We calculated the lattice parameter a and band gap of 11 crystals of space group Pm-3m that contain chlorine with PBEsol in GPAW. The table reports the results.

```
crystal   a (Å)  band gap (eV)
Cs3AgCl4   6.62            1.7
Tl4Br3Cl   6.50            1.7
Tl4BrCl3   6.39            1.9
Ca3BiCl3   5.94            1.7
Ca3PCl3    5.62            1.7
Na4Cl3F    5.44            5.0
NaLi3Cl4   5.23            5.8
Na4ClF3    4.98            5.5
Li4Cl3F    4.91            5.7
Na3ClO     4.49            2.1
Li4ClF3    4.42            7.3
```

At 6.62 Å, the lattice parameter a of Cs3AgCl4 is the largest in the table. At the other end stands Li4ClF3, with 4.42 Å. On the whole, the crystals with the larger lattice parameter a are those with the smaller band gap. One exception is NaLi3Cl4. Its lattice parameter a of 5.23 Å exceeds the 4.49 Å of Na3ClO, but its band gap (5.8 eV) is larger than that of Na3ClO (2.1 eV). Na3ClO and Li4ClF3 have nearly the same lattice parameter a, 4.49 Å and 4.42 Å. Their band gaps differ clearly, at 2.1 eV and 7.3 eV.